### Formation energies of crystals that contain nitrogen

The following 8 crystals that contain nitrogen are listed with their formation energies, as calculated with r2SCAN in the program GPAW 26.7.0. The mean atomic mass requires no calculation beyond the formula, so it is not a computed result.

\begin{tabular}{lrrr}
\hline
crystal & structure & mean atomic mass (u) & formation energy (eV/atom) \\
\hline
AlB3P2N2 & Imm2 & 19 & -0.3306 \\
ScInN2 & C2/m & 47 & -1.0104 \\
InN & rock salt & 64 & 0.0793 \\
Zr5Hf3N8 & P3m1 & 69 & -1.8968 \\
ZrHf2TiN4 & P4mm & 69 & -1.8896 \\
Ta3BiN4O4 & Cm & 73 & -1.4828 \\
TaMoN2 & Imm2 & 76 & -0.8894 \\
W4Mo3N7 & P3m1 & 80 & -0.2800 \\
\hline
\end{tabular}

In this table, the formation energy and the mean atomic mass show no clear relation to each other. Of the crystals in the table, InN has the highest formation energy at 0.0793 eV/atom, and Zr5Hf3N8 has the lowest, at -1.8968 eV/atom.